Crystals that contain phosphorus, with calculated maximum zone-centre phonon frequency without LO shift and mean nearest-neighbour distance

The table lists 15 crystals that contain phosphorus with their maximum zone-centre phonon frequency without LO shift and mean nearest-neighbour distance. All values were calculated with GFN1-xTB in tblite. Some crystals in this list exist only on paper. The calculations do not show whether they can be made.

| crystal | structure | max. phonon at Γ, no LO shift (cm⁻¹) | mean nearest-neighbour distance (Å) |
|---|---|---|---|
| BP | zinc blende | 783.0 | 1.9810 |
| Al3SbAsP3 | Pmm2 | 410.1 | 2.4076 |
| In7As6P | R3m | 337.6 | 2.6196 |
| InP | Pa-3 | 338.3 | 2.5456 |
| Al4Ga2As4PN | C222 | 418.0 | 2.2690 |
| In6AsP5 | P-4m2 | 354.2 | 2.5880 |
| In4SbAsP2 | P-42m | 321.8 | 2.6232 |
| Al2GaP3 | Imm2 | 385.5 | 2.4032 |
| AlB5P3N3 | Amm2 | 1451.6 | 1.6234 |
| In5SbAs3P | Cm | 327.0 | 2.6292 |
| In4SbAs2P | P-42m | 317.8 | 2.6311 |
| In6SbAs3P2 | P3m1 | 338.4 | 2.6216 |
| Al6GaP7 | R3m | 421.4 | 2.4049 |
| InB5P6 | Amm2 | 1023.6 | 1.9250 |
| In7As2P3N2 | Imm2 | 384.4 | 2.4517 |

In4SbAs2P has the largest mean nearest-neighbour distance, with 2.6311 Å. AlB5P3N3 has the smallest, with 1.6234 Å. Crystals with a larger mean nearest-neighbour distance mostly have a lower maximum zone-centre phonon frequency without LO shift. This is a tendency, and exceptions occur. Al3SbAsP3 and Al2GaP3 go against this tendency. Al3SbAsP3 has the larger mean nearest-neighbour distance of the two (2.4076 Å against 2.4032 Å). Yet its maximum zone-centre phonon frequency without LO shift is higher (410.1 cm⁻¹ against 385.5 cm⁻¹).